### Computed band gaps of crystals that contain oxygen

Calculated values (LDA, GPAW 26.7.0) of the band gaps are listed for 17 crystals that contain oxygen. Structures: relaxed with r2SCAN before these calculations. The mean atomic mass follows directly from the formula and was not calculated.

| crystal | structure | band gap (eV) | mean atomic mass (u) |
|---|---|---|---|
| Mg2SiH2O5 | Imm2 | 4.19 | 15.9 |
| Mg3ZnO4 | Cmmm | 3.41 | 25.3 |
| V2AlO4 | spinel | 0.00 | 27.6 |
| GaAsO4 | P3_121 | 3.36 | 34.8 |
| Al2Sn2O7 | C2/m | 1.66 | 36.7 |
| SeO2 | P2_12_12_1 | 3.32 | 37.0 |
| Sr2VO4 | I4/mmm | 0.00 | 41.5 |
| GePbH2O4 | I-42d | 3.79 | 43.2 |
| NbInO4 | I-4m2 | 1.96 | 45.3 |
| ZrTiSn2O6 | P4/mmm | 1.55 | 47.3 |
| SnO2 | Pbcn | 1.23 | 50.2 |
| CsLaGe2O6 | P4/mmm | 0.00 | 51.3 |
| ZrHf3O8 | P-4m2 | 4.29 | 62.9 |
| Ca3PbO | Pm-3m | 0.00 | 68.7 |
| PbZrO3 | Amm2 | 2.55 | 69.3 |
| HfO2 | fluorite | 3.64 | 70.2 |
| Bi2TeO6 | Cmce | 1.44 | 71.3 |

The mean atomic mass does not follow the band gap in any clear way. It remains open from these calculations whether all of these crystals can be made. Some of them are known only on paper.